# A table of films that contain gold with their mean nearest-neighbour distance and surface energy

The following table gives the calculated mean nearest-neighbour distance and surface energy for each of 15 films that contain gold. All values were obtained with PBEsol in GPAW.

| crystal | crystal structure | film | mean nearest-neighbour distance (Å) | surface energy (J/m²) |
|---|---|---|---|---|
| InAu(110) | P4/mmm | 10.4 Å | 2.922 | 0.46 |
| ZrHfAu4(100) | C2/m | 8.7 Å | 2.858 | 1.77 |
| Y3Au2(100) | P4/mbm | 4.0 Å | 2.857 | 1.30 |
| AgAu2Sn(110) | Cmcm | 10.2 Å | 2.849 | 0.88 |
| InAuTe2(11-20) | P3m1 | 6.8 Å | 2.736 | 0.20 |
| CuAu2Sn(110) | P4mm | 10.1 Å | 2.704 | 0.67 |
| Li2Au5(110) | C2/m | 8.0 Å | 2.701 | 1.19 |
| CuAu(110) | P4/mmm | 16.0 Å | 2.667 | 1.40 |
| Ga4In2Au3(10-10) | P-3m1 | 7.7 Å | 2.620 | 0.91 |
| InCu2Au2Sn(100) | I4mm | 4.0 Å | 2.597 | 1.01 |
| AlCu2Au(110) | Pmmm | 6.6 Å | 2.571 | 1.13 |
| AlAu(001) | Pnma | 9.4 Å | 2.568 | 1.36 |
| Ga2Au(111) | antifluorite | 3.5 Å | 2.562 | 0.70 |
| Al4CuAu(100) | I422 | 6.1 Å | 2.501 | 1.25 |
| Li3AuS2(010) | Ibam | 11.2 Å | 2.382 | 0.57 |

No clear tendency links the surface energy with the mean nearest-neighbour distance in this set of crystals. The mean nearest-neighbour distance ranges from 2.382 Å for Li3AuS2(010) to 2.922 Å for InAu(110).